**A table of crystals that contain fluorine: density and volume per atom**

What follows is a set of 10 crystals that contain fluorine, with the density and volume per atom of each worked out by calculation with PBEsol in Quantum ESPRESSO 7.5.

| crystal | structure | density (g/cm³) | volume per atom (Å³) |
|---|---|---|---|
| BaScGeF | P4/nmm | 4.63 | 24.533 |
| MgF2 | P3_121 | 1.58 | 21.851 |
| CsSrF3 | R-3c | 4.39 | 20.975 |
| LaYCF | P3m1 | 6.21 | 17.313 |
| Ag2ClF | P4/mmm | 6.48 | 17.310 |
| SrCaNF | R3m | 3.99 | 16.737 |
| CsLiNiF6 | F-43m | 3.52 | 16.389 |
| K2ZnCdF6 | P4/mmm | 4.04 | 15.223 |
| SrCd3F8 | Pm-3m | 5.81 | 13.749 |
| Na3LiF4 | Pm-3m | 2.71 | 11.640 |

BaScGeF has the largest volume per atom in the table, 24.533 Å³, and Na3LiF4 the smallest volume per atom, 11.640 Å³. Knowing the volume per atom of a crystal in this table tells one little about its density. Mean atomic mass divided by volume per atom gives the density. Working in u and Å³, the ratio needs multiplying by 1.6605 to come out in g/cm³.